9 point defects in crystals that contain gallium listed. Their change in volume per atom and distance to the site's neighbours were calculated with r2SCAN, run in VASP 6.6.1.

```
crystal     crystal structure                      defect  change in volume (%)  mean distance to neighbours (Å)
MgScGaO4                  R3m  Al-doped, cell of 28 atoms                  0.19                             1.80
Al2Ga3InP6               Pmm2                     16.7% S                  0.27                             2.38
ScAl2Ga3N6                 Cm                     8.33% C                  1.05                             2.03
GaAlAs2                   R3m  Cd-doped, cell of 28 atoms                  1.43                             2.60
Ga4Sb3As                I-42m  Sn-doped, cell of 32 atoms                  1.45                             2.61
GaP               zinc blende                      25% Ge                  2.02                             2.41
GaInAsP                    Cm                    12.5% Pb                  2.58                             2.76
AlGa3Sb4                 Amm2                    8.33% Pb                  2.66                             2.93
ScAl2GaO6               P-3m1                    16.7% Cl                 18.15                             2.70
```

The change in volume per atom of ScAl2GaO6 with 16.7% Cl is the largest here, 18.15 %. That of Al-doped MgScGaO4 is the smallest, 0.19 %. Trend: larger distance to the site's neighbours, larger change in volume per atom. It holds for most rows, not all. Al2Ga3InP6 with 16.7% S and ScAl2Ga3N6 with 8.33% C go against this. Distance to the site's neighbours: 2.38 Å for Al2Ga3InP6 with 16.7% S, 2.03 Å for ScAl2Ga3N6 with 8.33% C. Change in volume per atom: 0.27 % for Al2Ga3InP6 with 16.7% S, 1.05 % for ScAl2Ga3N6 with 8.33% C. So Al2Ga3InP6 with 16.7% S has the larger distance to the site's neighbours but the smaller change in volume per atom.